What follows is a table of 8 point defects in crystals that contain aluminium together with their substitution energy, change in volume per atom and density of states near the Fermi level. The values are not measured but calculated, using PBE as implemented in GPAW.

```
crystal	crystal structure	defect	substitution energy (eV)	change in volume (%)	DOS within 0.4 eV of the Fermi level (states/eV per atom)
TiAlGa	I-4m2	Zn-doped, cell of 24 atoms	0.18	-0.3	0.43
SrAl4	I4/mmm	Ca-doped, cell of 25 atoms	0.21	-1.0	0.30
AlMo3	Pm-3n	Ga-doped, cell of 32 atoms	0.27	0.0	0.46
Nb2AlC	P6_3/mmc	Zn-doped, cell of 32 atoms	0.66	0.0	0.39
V2AlC	P6_3/mmc	In-doped, cell of 32 atoms	0.83	1.6	0.60
AlFe	CsCl type	Zn-doped, cell of 32 atoms	1.09	0.4	1.08
AlNiCuAg	F-43m	Pb-doped, cell of 32 atoms	1.95	2.8	0.42
Al4RhIr	I4/mmm	Li-doped, cell of 24 atoms	2.30	0.2	0.39
```

Of the crystals listed, Li-doped Al4RhIr has the highest substitution energy, 2.30 eV, and Zn-doped TiAlGa the lowest, at 0.18 eV. A tendency can be seen between the two properties, in that a larger change in volume per atom usually comes with a higher substitution energy. A departure from this tendency is seen for In-doped V2AlC and Li-doped Al4RhIr. Of the two, In-doped V2AlC has the larger change in volume per atom, 1.6 % compared with 0.2 %, whereas its substitution energy, 0.83 eV, is lower than the 2.30 eV of Li-doped Al4RhIr.

The defects considered here are neutral, and their energies refer to atoms exchanged with the pure elements.